**Formation energy, lattice parameter a and band gap of selected crystals of space group R32 that contain indium**

The table below lists formation energy, lattice parameter a and band gap for 11 crystals of space group R32 that contain indium, calculated with r2SCAN in VASP. The average atomic mass column is taken from the chemical formula, not computed.

```
crystal    formation energy (eV/atom)  a (Å)  band gap (eV)  mean atomic mass (u)
LaAl2InO6                     -3.0603   5.28           2.46                  40.4
ScInO3                        -2.8384   5.42           3.51                  41.6
AlInO3                        -2.5181   5.19           3.24                  38.0
CaZrIn2O6                     -2.4924   5.73           3.33                  45.7
AlIn3O6                       -2.1865   5.33           2.43                  46.7
ZrIn2PbO6                     -2.0374   5.79           2.28                  62.4
GaInO3                        -1.9337   5.28           2.32                  46.5
In5Au6Bi                      -0.2440   7.55           0.00                 163.7
InAu6Bi5                      -0.0579   7.90           0.00                 195.1
Mg5In                         -0.0561   5.45           0.00                  39.4
ZnIn5                          0.0914   5.63           0.00                 106.6
```

Splitting the table, the 7 crystals that contain oxygen average 2.80 eV in band gap, against 0.00 eV for all others. Crystals with a larger band gap tend to have a lower formation energy, though not without exceptions. CaZrIn2O6 goes against this: its band gap is larger than that of LaAl2InO6 (3.33 eV against 2.46 eV), yet its formation energy is higher (-2.4924 eV/atom against -3.0603 eV/atom).